We calculated the density and volume per atom of 8 crystals of the CsCl type that contain rhenium with PBE, using the unnamed code, and collected the results in the table below. We list the mean atomic mass for reference. It is taken from the formula rather than computed.

```
crystal  density (g/cm³)  mean atomic mass (u)  volume per atom (Å³)
RbRe                 8.6                   136                 26.13
SrRe                 9.4                   137                 24.06
CsRe                10.9                   160                 24.35
GdRe                13.8                   172                 20.71
BeRe                14.3                    98                 11.36
ZnRe                14.8                   126                 14.07
RePb                17.0                   197                 19.18
ReW                 19.8                   185                 15.55
```

Looking at the volume per atom, RbRe comes out on top with 26.13 Å³, and BeRe comes last with 11.36 Å³. There is a tendency for a larger volume per atom to come with a lower density, with some exceptions. For RePb against BeRe it works the other way: the larger volume per atom belongs to RePb (19.18 Å³ against 11.36 Å³), but the density of RePb is higher (17.0 g/cm³ against 14.3 g/cm³). RePb is the denser of the two even though it has the larger volume per atom. The reason is that its atoms are heavier on average, 197 u against 98 u for BeRe.